Here are 8 point defects in crystals that contain yttrium. For each one the table gives the change in volume per atom, substitution energy and distance to the site's neighbours. These are calculated values, from r2SCAN runs in VASP 6.6.1.

```
crystal	crystal structure	defect	change in volume (%)	substitution energy (eV)	mean distance to neighbours (Å)
Y2Sc3N5	Immm	Si-doped, cell of 30 atoms	4.40	6.9	2.551
YScPt2Bi2	P-4m2	Sb-doped, cell of 24 atoms	-0.77	-0.7	2.745
YSc2AlN4	Cm	O-doped, cell of 32 atoms	-0.66	-2.8	2.315
YClO	P4/nmm	Zr-doped, cell of 24 atoms	0.62	2.6	2.119
Y2PCl3	P4/mmm	Ge-doped, cell of 24 atoms	1.44	1.6	2.920
Y3Sc4N7	R3m	Zr-doped, cell of 42 atoms	-1.10	-0.7	2.275
Y3InN4	R-3m	Cd-doped, cell of 32 atoms	-0.43	5.8	2.483
Y2NiPdBi2	R3m	Cu-doped, cell of 24 atoms	0.91	0.8	2.871
```

On the whole, a crystal with a higher substitution energy also has a larger change in volume per atom. This is a tendency, not a law. Cd-doped Y3InN4 and Ge-doped Y2PCl3 break the pattern. With 5.8 eV against 1.6 eV, Cd-doped Y3InN4 has the higher substitution energy. Its change in volume per atom of −0.43 % is smaller than the 1.44 % of Ge-doped Y2PCl3. Si-doped Y2Sc3N5 has the highest substitution energy in the table, at 6.9 eV. O-doped YSc2AlN4 has the lowest substitution energy, at −2.8 eV.

The defect energies are for neutral defects. Atoms added or removed come from, or go to, the pure elements.